## Computed minimum optical phonon frequency, band gap and electronic permittivity for a set of crystals that contain sulfur

For 7 crystals that contain sulfur, the minimum optical phonon frequency, band gap and electronic permittivity given below were obtained from PBEsol calculations performed with the unnamed code.

| crystal | min. optical phonon at Γ (cm⁻¹) | band gap (eV) | electronic relative permittivity |
|---|---|---|---|
| VCu3S4 (P-43m) | 95 | 1.046 | 7.569 |
| Mg2Zn2CdS5 (I-4m2) | 52 | 2.042 | 5.273 |
| LiHS (Ama2) | 126 | 3.231 | 3.278 |
| MgZnS2 (P-4m2) | 100 | 2.549 | 5.050 |
| Pb2SO5 (C2/m) | 36 | 3.107 | 4.132 |
| AlCuS2 (I-42d) | 81 | 1.734 | 6.909 |
| Mg2SeS (R3m) | 42 | 2.651 | 4.465 |

The electronic permittivity ranges from 3.278 for LiHS to 7.569 for VCu3S4. Ordered by electronic permittivity, the crystals appear in exactly the reverse sequence of that obtained by ordering by band gap. As is common for PBEsol, the calculated band gaps are expected to fall below the measured values.